# Calculated surface energy and mean nearest-neighbour distance for films that contain zinc

Using MACE at the MACE-MPA-0 level, we computed the surface energy and mean nearest-neighbour distance of 8 films that contain zinc. The table collects these results.

```json
[
  {"crystal": "MgZn4O5(100)", "crystal structure": "I-4", "film": "7.2 Å", "surface energy (J/m²)": 1.656, "mean nearest-neighbour distance (Å)": 1.9497},
  {"crystal": "ZnSn2O5(001)", "crystal structure": "Cmcm", "film": "10.4 Å", "surface energy (J/m²)": 1.423, "mean nearest-neighbour distance (Å)": 2.0033},
  {"crystal": "ZnGaCuIr(100)", "crystal structure": "I-4m2", "film": "5.7 Å", "surface energy (J/m²)": 1.273, "mean nearest-neighbour distance (Å)": 2.5837},
  {"crystal": "ZnCd3O4(010)", "crystal structure": "C2/m", "film": "6.6 Å", "surface energy (J/m²)": 0.998, "mean nearest-neighbour distance (Å)": 2.1433},
  {"crystal": "ZnAg2SnO4(010)", "crystal structure": "C2/m", "film": "8.0 Å", "surface energy (J/m²)": 0.800, "mean nearest-neighbour distance (Å)": 2.0572},
  {"crystal": "MgZnO2(110)", "crystal structure": "P4/mmm", "film": "10.6 Å", "surface energy (J/m²)": 0.669, "mean nearest-neighbour distance (Å)": 2.1387},
  {"crystal": "MgZn3Se2S2(11-20)", "crystal structure": "P3m1", "film": "3.9 Å", "surface energy (J/m²)": 0.248, "mean nearest-neighbour distance (Å)": 2.3433},
  {"crystal": "MnZnTe2(10-10)", "crystal structure": "P-3m1", "film": "14.2 Å", "surface energy (J/m²)": 0.193, "mean nearest-neighbour distance (Å)": 2.8184}
]
```

Of the crystals in the table, MgZn4O5(100) has the highest surface energy, 1.656 J/m², and MnZnTe2(10-10) has the lowest, 0.193 J/m². Crystals with a larger mean nearest-neighbour distance mostly have a lower surface energy, although this is a tendency rather than a strict rule.

The tendency does not hold for ZnGaCuIr(100) and MgZnO2(110). The mean nearest-neighbour distance of ZnGaCuIr(100) is larger, 2.5837 Å against 2.1387 Å, but its surface energy, 1.273 J/m², is higher than that of MgZnO2(110), 0.669 J/m². Among the crystals that contain oxygen, 5 in number, the surface energy averages 1.109 J/m². The other crystals average 0.571 J/m².